The table lists the band gap, bulk modulus and shear modulus of 11 crystals of space group I-4m2, all calculated with PBEsol in VASP.

| crystal | band gap (eV) | bulk modulus (GPa) | shear modulus (GPa) |
|---|---|---|---|
| KLiCdTe2 | 1.34 | 21.26 | 8 |
| In5As4P | 0.00 | 57.65 | 27 |
| Al5Sb3As2 | 0.72 | 59.93 | 32 |
| Zn2CdSe2S | 1.02 | 64.54 | 24 |
| SrTaNiAs2 | 0.00 | 77.69 | 28 |
| In2BP3 | 0.19 | 85.73 | 40 |
| Si5C | 0.00 | 114.42 | 69 |
| NbVBi2O8 | 2.61 | 122.11 | 34 |
| Si2PbC3 | 1.04 | 174.68 | 120 |
| VWC | 0.00 | 248.44 | 139 |
| B3AsN2 | 0.58 | 256.09 | 221 |

The bulk modulus and the shear modulus mostly go up together in this table. Zn2CdSe2S and In5As4P break the tendency. The bulk modulus is higher for Zn2CdSe2S (64.54 GPa, against 57.65 GPa), while the shear modulus is lower for Zn2CdSe2S (24 GPa, against 27 GPa).

We cannot tell from such calculations whether every crystal here can be made. A few of them exist only on paper.